# Computed mean nearest-neighbour distances for a set of crystals of space group P3m1

Here we compare 11 crystals of space group P3m1 in terms of their mean nearest-neighbour distances. The values were computed with r2SCAN, using VASP. Unlike the other columns, the mean atomic mass is not calculated but read off from the formula.

| crystal | mean nearest-neighbour distance (Å) | mean atomic mass (u) |
|---|---|---|
| NiPtRu2 | 2.564 | 114.0 |
| GaIn5As5P | 2.581 | 87.5 |
| HfSi2GeS8 | 2.139 | 47.0 |
| MgZn2CdO4 | 2.003 | 41.4 |
| NbMoCN | 2.174 | 53.7 |
| WSiC2 | 1.934 | 59.0 |
| Zn4TeS3 | 2.364 | 60.7 |
| Pt5Rh2Ru7 | 2.638 | 134.9 |
| Ga3InAs4 | 2.485 | 78.0 |
| Pb2SeS | 2.898 | 131.4 |
| Al3CoNiRu | 2.473 | 49.9 |

The mean nearest-neighbour distance is largest for Pb2SeS (2.898 Å) and smallest for WSiC2 (1.934 Å). Crystals with a larger mean nearest-neighbour distance mostly show a higher mean atomic mass too, even if a few do not follow this pattern. Compare HfSi2GeS8 with WSiC2. Although HfSi2GeS8 has the larger mean nearest-neighbour distance (2.139 Å versus 1.934 Å), its mean atomic mass of 47.0 u is lower than that of WSiC2, which is 59.0 u.

A word of caution is in order. Such calculations do not establish that all of these crystals can be made, and some exist only on paper.